We calculate the band gaps of 7 crystals that contain zinc with PBE, using Elk, and collect the results in the table below. We use crystal structures that were previously relaxed with PBEsol. The calculations do not produce the mean atomic mass, which follows from the chemical formula.

```
crystal   structure  mean atomic mass (u)  band gap (eV)
ZnCdF4         Cmmm                    42           3.05
ZnSiN2         R-3m                    30           2.32
ZnGeN2         R-3m                    42           0.83
ZnSnN2         R-3m                    53           0.74
HgZnTe2       P-4m2                   130           0.15
MgZn2Au3      P-3m1                   124           0.00
ZnHg3        I4/mmm                   167           0.00
```

Crystals with a larger band gap tend to have a lower mean atomic mass, although the trend is not strict. Compared with ZnSiN2, ZnCdF4 has a larger band gap (3.05 eV against 2.32 eV) but a higher mean atomic mass (42 u against 30 u), contrary to the trend. In the series ZnSiN2 2.32 eV, ZnGeN2 0.83 eV, ZnSnN2 0.74 eV, where only one element moves down its group, the band gap falls at every step.